Table of crystals of three elements with formation energy, density and volume per atom

The numbers below are calculated, not measured: formation energy, density and volume per atom for 9 crystals of three elements, obtained with PET-OMAD-S in UPET 0.3.1.

```
crystal   structure  formation energy (eV/atom)  density (g/cm³)  volume per atom (Å³)
Ga2PN          C2/m                       -0.21            4.937                  15.5
Ta4BC        P4/mcc                       -0.40           15.858                  13.0
CaSc2Ge2       P4mm                       -0.44            3.124                  29.3
GeSnTe2      P4/mmm                       -0.17            6.540                  28.3
Ta3NbC4        C2/m                       -0.68           12.944                  11.0
MgInBr3        Pnma                       -1.26            4.543                  27.7
ZnCd3S4          Cm                       -0.67            4.734                  23.3
SnPb6S7         R-3                       -0.54            7.403                  25.4
Al2SbAs        P3m1                       -0.24            4.016                  25.9
```

The largest volume per atom in the table belongs to CaSc2Ge2 (29.3 Å³). The smallest belongs to Ta3NbC4 (11.0 Å³). Looking down the columns, crystals with a higher density usually show a smaller volume per atom. GeSnTe2 and ZnCd3S4 go against the trend. The density is higher for GeSnTe2 (6.540 g/cm³ versus 4.734 g/cm³), but the volume per atom of GeSnTe2 (28.3 Å³) is larger than that of ZnCd3S4 (23.3 Å³). The atoms of GeSnTe2 take up more room than those of ZnCd3S4, yet GeSnTe2 is the denser of the two. The reason is that its atoms are heavier on average: 112 u against 66 u. A further case is SnPb6S7 against Ga2PN. With 7.403 g/cm³ against 4.937 g/cm³, SnPb6S7 has the higher density, but its volume per atom is larger: 25.4 Å³ against 15.5 Å³. Compared with Ga2PN, the crystal SnPb6S7 has more volume per atom but also heavier atoms, 113 u against 46 u on average. Since density is mean atomic mass over volume per atom, the heavier atoms make SnPb6S7 the denser one.